### Crystals of space group Cm that contain bismuth, formation energy and volume per atom

Here are 9 crystals of space group Cm that contain bismuth. Their formation energy and volume per atom were calculated with PBE in the unnamed code.

| crystal | formation energy (eV/atom) | volume per atom (Å³) |
|---|---|---|
| TaNb2Bi3 | 0.390 | 23.3 |
| AlGaBi2 | 0.053 | 33.4 |
| BiSb5As6 | 0.037 | 27.4 |
| Ga3InBi4 | 0.035 | 35.1 |
| In4BiSbP2 | −0.074 | 32.1 |
| Ge2Bi2Te5 | −0.113 | 33.8 |
| MnSnBi2O6 | −1.278 | 15.4 |
| Cs4NbBiBr3Cl9 | −1.578 | 38.7 |
| TaBi2PO8 | −1.819 | 12.6 |

I see no consistent link between the volume per atom and the formation energy in these data. The largest volume per atom belongs to Cs4NbBiBr3Cl9 (38.7 Å³) and the smallest to TaBi2PO8 (12.6 Å³).

PBE tends to overestimate volumes slightly, so the densities here are likely slightly low.